# Results for crystals of four elements: minimum direct gap, density and formation energy

For 9 crystals of four elements, the minimum direct gap, density and formation energy were calculated with PW91 using VASP 6.6.1, and the results are given below. Values of mean atomic mass follow from each formula and are not outputs of the calculations.

```
crystal	structure	minimum direct gap (eV)	density (g/cm³)	mean atomic mass (u)	formation energy (eV/atom)
Sr2ScNbO6	P4/mmm	0.843	4.94	40.91	-3.119
Li2TaNbO6	R3	3.396	5.82	38.37	-2.690
ZrTiPb2O6	Amm2	2.247	7.59	64.95	-2.500
ZrTiPb2O6	R3m	2.778	7.80	64.95	-2.482
TaTlPb2O6	Fm-3m	2.080	10.02	89.57	-1.615
Li2TaNbS6	R3	0.956	4.06	48.01	-0.965
Zn2CdHgS4	P3m1	0.609	5.10	71.50	-0.574
Cd2SnPb2Se5	R3m	0.453	7.12	115.28	-0.518
Pb4Te2SeS	P2/m	0.584	7.83	149.38	-0.488
```

Most crystals with a higher formation energy show a smaller minimum direct gap, although the pattern is not strict. ZrTiPb2O6 (R3m) has a higher formation energy than Sr2ScNbO6 (-2.482 eV/atom against -3.119 eV/atom), yet its minimum direct gap is larger: 2.778 eV against 0.843 eV.